## Table of volume per atom and refractive index for crystals of space group R-3m that contain nitrogen

We calculate the volume per atom and refractive index of 13 crystals of space group R-3m that contain nitrogen. We use r2SCAN and run the calculations in the unnamed code. The table below shows the results. We list the mean atomic mass for comparison. It comes from the formula, not from the calculations.

| crystal | volume per atom (Å³) | long-wavelength refractive index | mean atomic mass (u) |
|---|---|---|---|
| YScIn2N4 | 12.787 | 2.84 | 52.4 |
| ScInN2 | 11.995 | 2.85 | 46.9 |
| YGaN2 | 11.955 | 2.84 | 46.7 |
| CdCN2 | 13.212 | 2.04 | 38.1 |
| ScGaN2 | 10.367 | 2.84 | 35.7 |
| ZnCN2 | 10.592 | 2.12 | 26.4 |
| ScAlN2 | 9.815 | 2.67 | 25.0 |
| ZrSi5N8 | 9.232 | 2.43 | 24.6 |
| Si5GeN8 | 8.522 | 2.26 | 23.2 |
| Ca3LiMgB3N6 | 11.985 | 2.04 | 19.1 |
| CaLiMg3B3N6 | 10.617 | 2.07 | 16.9 |
| MgCN2 | 10.861 | 1.79 | 16.1 |
| Li5NCl2 | 13.526 | 1.84 | 15.0 |

MgCN2 shows the lowest refractive index, 1.79. ScInN2 shows the highest, 2.85. Crystals with a higher refractive index mostly have a higher mean atomic mass as well. An exception is ZrSi5N8 against CdCN2: ZrSi5N8 has the higher refractive index of the two (2.43 against 2.04), yet its mean atomic mass of 24.6 u is lower than that of CdCN2 (38.1 u). A similar refractive index does not mean a similar mean atomic mass. CdCN2 has 2.04 and CaLiMg3B3N6 has 2.07, but the mean atomic mass is 38.1 u for CdCN2 and 16.9 u for CaLiMg3B3N6. The series ScAlN2 2.67, ScGaN2 2.84, ScInN2 2.85 changes one element down a group. The refractive index grows at every step.

Keep in mind that calculations of this kind cannot tell us whether every crystal here can be made. Some are only known on paper.